Table of effective electron mass and minimum direct gap for crystals that contain barium

Ran 6 crystals that contain barium in VASP 6.6.1 with mBJ. The table lists the resulting effective electron mass and minimum direct gap. Structures were relaxed beforehand with a different method, HSE06.

```
crystal                    electron mass (mₑ)  minimum direct gap (eV)
BaSiO3 (cubic perovskite)               0.284                     2.85
BaTaNO2 (P4mm)                          0.627                     2.82
Ba3HfTi2O9 (P-3m1)                      0.905                     3.34
Ba2TaAlO6 (Fm-3m)                       1.069                     4.81
BaPb3O4 (I4mm)                          1.676                     3.19
Ba3Ti2SnO9 (P-3m1)                      1.758                     3.45
```

Largest value of effective electron mass is for Ba3Ti2SnO9 (1.758 mₑ). Smallest is for BaSiO3 (0.284 mₑ). Where the minimum direct gap is larger, the effective electron mass is mostly larger as well. Not all pairs follow. For BaSiO3, minimum direct gap is 2.85 eV and effective electron mass is 0.284 mₑ. For BaTaNO2, minimum direct gap is 2.82 eV and effective electron mass is 0.627 mₑ. So the larger minimum direct gap comes with the smaller effective electron mass here.